A worked example: ionisation energy, electron affinity and band gap in films with (110) faces

Each row of the table is one of 6 films with (110) faces, and the columns give the ionisation energy, electron affinity and band gap. These values were obtained by calculation with r2SCAN+D4 in VASP. The geometry of each crystal comes from an earlier relaxation with r2SCAN, a separate method.

| crystal | crystal structure | film | ionisation energy (eV) | electron affinity (eV) | band gap (eV) |
|---|---|---|---|---|---|
| KCl(110) | CsCl type | 15.9 Å | 5.8 | 0.7 | 5.1 |
| RbBr(110) | rock salt | 12.4 Å | 5.7 | 1.3 | 4.4 |
| NaHS(110) | P2_1/m | 8.7 Å | 5.3 | 1.3 | 3.9 |
| Li2SiO3(110) | Cmc2_1 | 4.6 Å | 6.8 | 2.1 | 4.7 |
| ZnS(110) | zinc blende | 11.4 Å | 6.3 | 3.4 | 2.9 |
| SiO2(110) | I-42d | 10.6 Å | 8.4 | 4.1 | 4.4 |

The largest electron affinity belongs to SiO2(110) (4.1 eV), the smallest to KCl(110) (0.7 eV). There is a tendency here, though not a strict law. A higher ionisation energy generally goes with a larger electron affinity. KCl(110) and NaHS(110) run against this tendency. KCl(110) has the higher ionisation energy of the two (5.8 eV and 5.3 eV), while its electron affinity is smaller (0.7 eV and 1.3 eV).